**Calculated density of states near the Fermi level, work function, mean nearest-neighbour distance and surface energy of films that contain iridium**

This table gives the density of states near the Fermi level, work function, mean nearest-neighbour distance and surface energy of 10 films that contain iridium. All values were calculated with PBEsol using VASP 6.6.1.

\begin{tabular}{lrrrrrr}
\hline
crystal & crystal structure & film & DOS within 0.2 eV of the Fermi level (states/eV per atom) & work function (eV) & mean nearest-neighbour distance (Å) & surface energy (J/m²) \\
\hline
Pd2Ir(010) & Cmmm & 17.4 Å & 1.56 & 5.473 & 2.6757 & 2.774 \\
IrW(100) & Pmma & 6.7 Å & 0.94 & 5.189 & 2.6538 & 3.101 \\
PdIr(10-11) & R-3m & 9.4 Å & 1.33 & 5.242 & 2.6447 & 2.326 \\
Al3Cu2Ir(100) & Cmmm & 6.3 Å & 0.33 & 4.654 & 2.5403 & 1.420 \\
Al2CuIr(110) & P4/mmm & 8.4 Å & 0.42 & 4.851 & 2.5284 & 1.613 \\
Ti2AlCo2Ir(010) & Amm2 & 5.6 Å & 0.91 & 4.508 & 2.4285 & 2.369 \\
IrRuSi4(11-20) & R-3m & 5.7 Å & 0.50 & 4.840 & 2.4026 & 1.566 \\
TiIrSi2(010) & Pmc2\_1 & 9.3 Å & 0.70 & 4.808 & 2.3872 & 1.845 \\
PtIrSiGe(010) & P2\_1/m & 5.4 Å & 0.49 & 4.791 & 2.3791 & 1.885 \\
TiIrO4(100) & Cmmm & 9.6 Å & 0.64 & 5.990 & 1.9257 & 1.514 \\
\hline
\end{tabular}

Of the crystals in the table, Pd2Ir(010) has the highest density of states near the Fermi level (1.56 states/eV per atom) and Al3Cu2Ir(100) the lowest (0.33 states/eV per atom). In general, the surface energy is higher where the density of states near the Fermi level is higher, though not in every case. For TiIrO4(100) and Al2CuIr(110), the trend is reversed: TiIrO4(100) has the higher density of states near the Fermi level of the two (0.64 states/eV per atom and 0.42 states/eV per atom), but the surface energy of TiIrO4(100) (1.514 J/m²) is lower than that of Al2CuIr(110) (1.613 J/m²).